Results for crystals that contain oxygen: minimum direct gaps

Listed in the table are the minimum direct gaps of 7 crystals that contain oxygen, computed with PBE+U using the SIESTA code. Keep in mind that a different method, r2SCAN, was used to relax the crystal structures before these calculations were done. Do not mistake the mean atomic mass for a computed property, because it comes straight from the formula of each crystal.

```
crystal     structure  mean atomic mass (u)  minimum direct gap (eV)
TaVO5          P2_1/m                 44.56                      2.0
KScTi2O6         Amm2                 27.58                      3.3
ScInCu2O4        P2/m                 43.86                      1.6
Sr2ZrTiO6      P4/mmm                 41.03                      2.6
ZrHf2Pb3O9       Cmmm                 80.92                      2.5
MgCO3            R-3c                 16.86                      5.7
RbScTi2O6       I-42m                 32.22                      2.3
```

The minimum direct gap runs against the mean atomic mass here. In most pairs of crystals, the one with the higher mean atomic mass has the smaller minimum direct gap. One exception is worth pointing out: ZrHf2Pb3O9 has a higher mean atomic mass than ScInCu2O4 (80.92 u against 43.86 u), but its minimum direct gap is larger, 2.5 eV compared with 1.6 eV. The minimum direct gap ranges from 1.6 eV for ScInCu2O4 up to 5.7 eV for MgCO3.